Calculations with optB88-vdW in VASP 6.6.1 have given us the minimum direct gaps of 7 crystals that contain zinc, which are set out in the table below. Before these calculations, the crystal structures had been relaxed with r2SCAN. The mean atomic mass depends only on the formula, so it is not an outcome of the calculations.

\begin{tabular}{lrrr}
\hline
crystal & structure & mean atomic mass (u) & minimum direct gap (eV) \\
\hline
V2ZnO6 & C2/m & 29.3 & 2.2 \\
ZnGeN2 & Pna2\_1 & 41.5 & 1.9 \\
InGaZnO4 & R3m & 44.8 & 1.3 \\
ZnCdSn4O10 & Amm2 & 50.8 & 1.0 \\
Zn5PbSe6 & P3m1 & 84.0 & 1.1 \\
ZnCdTe2 & Pmc2\_1 & 108.2 & 0.7 \\
Zn2Cd3Te5 & R3m & 110.6 & 0.6 \\
\hline
\end{tabular}

On the whole, crystals with a higher mean atomic mass tend to have a smaller minimum direct gap, although the trend is not without exceptions. This tendency does not hold everywhere. Zn5PbSe6 has a higher mean atomic mass than ZnCdSn4O10 (84.0 u against 50.8 u), yet its minimum direct gap of 1.1 eV is larger than the 1.0 eV of ZnCdSn4O10.